Table of crystals that contain oxygen with their longitudinal speed of sound, elastic constant C44 and shear modulus

Here we compare 12 crystals that contain oxygen by their longitudinal speed of sound, elastic constant C44 and shear modulus. All values come from calculations with PET-OMat-S in UPET 0.3.1.

| crystal | structure | longitudinal speed of sound (km/s) | C44 (GPa) | shear modulus (GPa) |
|---|---|---|---|---|
| BaTiO3 | cubic perovskite | 7.1 | 118 | 104.0 |
| K2ZrWO6 | P4/mmm | 7.1 | 75 | 95.0 |
| Sr2HfCrO6 | P4/mmm | 6.6 | 87 | 92.5 |
| Sr2MnCrO6 | P4/mmm | 6.8 | 105 | 83.2 |
| MoSeO2 | P4/mmm | 6.8 | 40 | 71.9 |
| KBiO3 | cubic perovskite | 5.3 | 48 | 66.2 |
| AlGaAu2O4 | R-3m | 5.0 | 34 | 63.9 |
| Ba2Zr2Hf3O12 | R-3 | 5.3 | 55 | 62.0 |
| AlInAu2O4 | R-3m | 4.5 | 23 | 41.8 |
| SmAgO3 | cubic perovskite | 5.2 | 19 | 40.8 |
| GeO2 | P3_121 | 4.3 | 34 | 27.2 |
| ZnCd2CuO4 | P3m1 | 4.6 | 15 | 19.7 |

Crystals with a higher longitudinal speed of sound mostly have a higher shear modulus as well. MoSeO2 runs against this tendency: its longitudinal speed of sound is higher than that of Sr2HfCrO6 (6.8 km/s against 6.6 km/s), yet its shear modulus is lower (71.9 GPa against 92.5 GPa).